# Crystals of space group P3m1: minimum direct gap and mean nearest-neighbour distance

To get a feel for how such data can be read, we start from a table of 10 crystals of space group P3m1. Their minimum direct gap and mean nearest-neighbour distance were calculated with PBE in VASP.

| crystal | minimum direct gap (eV) | mean nearest-neighbour distance (Å) |
|---|---|---|
| AlGa5As5P | 0.49 | 2.458 |
| ZnCd2HgS4 | 0.62 | 2.494 |
| MgZrSeC | 1.17 | 2.216 |
| YAl4BN6 | 2.75 | 1.853 |
| TiCdSbN | 0.80 | 2.166 |
| CdSiCS | 0.66 | 2.103 |
| CaGaSiH | 1.33 | 2.087 |
| Ga3As2P | 0.51 | 2.435 |
| Y3Sc2GaN6 | 1.03 | 2.321 |
| Be3HgS4 | 1.04 | 2.150 |

Of all the crystals listed, ZnCd2HgS4 has the largest mean nearest-neighbour distance (2.494 Å) and YAl4BN6 the smallest (1.853 Å). As a rule of thumb for this table, a larger mean nearest-neighbour distance mostly comes with a smaller minimum direct gap, even if not every pair of crystals follows it. An exception can be found in MgZrSeC and CdSiCS. With 2.216 Å, MgZrSeC has a larger mean nearest-neighbour distance than CdSiCS with 2.103 Å, yet its minimum direct gap (1.17 eV) is larger than the minimum direct gap of CdSiCS (0.66 eV). A calculation of this kind does not reveal whether each crystal can be made in practice, and some of the crystals here exist only on paper.